For 10 films with (100) faces that contain oxygen, I give the minimum direct gap and electron affinity below. These are calculated values, obtained with PBE as implemented in SIESTA. I used structures that had already been relaxed with PBEsol.

```json
[
  {"crystal": "SrHfO3(100)", "crystal structure": "I4/mcm", "film": "5.7 Å", "minimum direct gap (eV)": 4.15, "electron affinity (eV)": 0.890},
  {"crystal": "CsCNO(100)", "crystal structure": "Pnma", "film": "11.7 Å", "minimum direct gap (eV)": 4.74, "electron affinity (eV)": 0.925},
  {"crystal": "Y2O3(100)", "crystal structure": "C2/m", "film": "18.2 Å", "minimum direct gap (eV)": 3.85, "electron affinity (eV)": 1.176},
  {"crystal": "KLaHf2O6(100)", "crystal structure": "I-42m", "film": "11.4 Å", "minimum direct gap (eV)": 3.83, "electron affinity (eV)": 1.855},
  {"crystal": "Sr2ZrTiO6(100)", "crystal structure": "I4/m", "film": "11.2 Å", "minimum direct gap (eV)": 3.03, "electron affinity (eV)": 2.780},
  {"crystal": "ZrHfO4(100)", "crystal structure": "P2_1", "film": "10.1 Å", "minimum direct gap (eV)": 3.45, "electron affinity (eV)": 3.533},
  {"crystal": "Sr2LiReO6(100)", "crystal structure": "I4/m", "film": "11.0 Å", "minimum direct gap (eV)": 0.66, "electron affinity (eV)": 4.675},
  {"crystal": "Ga2O3(100)", "crystal structure": "C2/m", "film": "11.9 Å", "minimum direct gap (eV)": 2.17, "electron affinity (eV)": 4.831},
  {"crystal": "Ag2GeO3(100)", "crystal structure": "Pmmn", "film": "6.1 Å", "minimum direct gap (eV)": 0.26, "electron affinity (eV)": 5.104},
  {"crystal": "MgCuO2(100)", "crystal structure": "Pmn2_1", "film": "6.6 Å", "minimum direct gap (eV)": 0.58, "electron affinity (eV)": 5.142}
]
```

I see a tendency for a larger minimum direct gap to go with a smaller electron affinity. It is not without exceptions. I note an exception in CsCNO(100) and SrHfO3(100). The minimum direct gap is 4.74 eV for CsCNO(100) and 4.15 eV for SrHfO3(100), and the electron affinity is 0.925 eV and 0.890 eV, so the electron affinity of CsCNO(100) is larger. Averaged over the 3 crystals that contain hafnium, the minimum direct gap is 3.81 eV, against 2.18 eV for the rest.